# Computed minimum direct gaps for crystals that contain nitrogen

Using PBE in FLEUR MaX-R8.1, we calculated the minimum direct gaps of 7 crystals that contain nitrogen, and the results are listed below. The geometries come from an earlier relaxation with PBEsol. The mean atomic mass is not a calculated result. It follows directly from the formula.

```
crystal            minimum direct gap (eV)  mean atomic mass (u)
Sn3N4 (Fd-3m)                        0.508                 58.88
Cu4BrN (P-43m)                       0.915                 58.02
Sc2AlInN4 (Imma)                     1.015                 35.97
Sc3Al2GaN6 (C2/m)                    0.781                 28.55
ScAl2GaN4 (P-42m)                    3.409                 28.08
Sc5Al2N7 (C2/m)                      1.296                 26.91
MgSiN2 (P3m1)                        1.614                 20.10
```

On the whole, mean atomic mass and minimum direct gap pull in opposite directions here: where the mean atomic mass is higher, the minimum direct gap is usually smaller. Exceptions exist. For Cu4BrN, the mean atomic mass is 58.02 u and the minimum direct gap 0.915 eV, for Sc3Al2GaN6 they are 28.55 u and 0.781 eV, so the mean atomic mass of Cu4BrN is higher while its minimum direct gap is larger. At the top end of the minimum direct gap range sits ScAl2GaN4 with 3.409 eV, and at the bottom end sits Sn3N4 with 0.508 eV.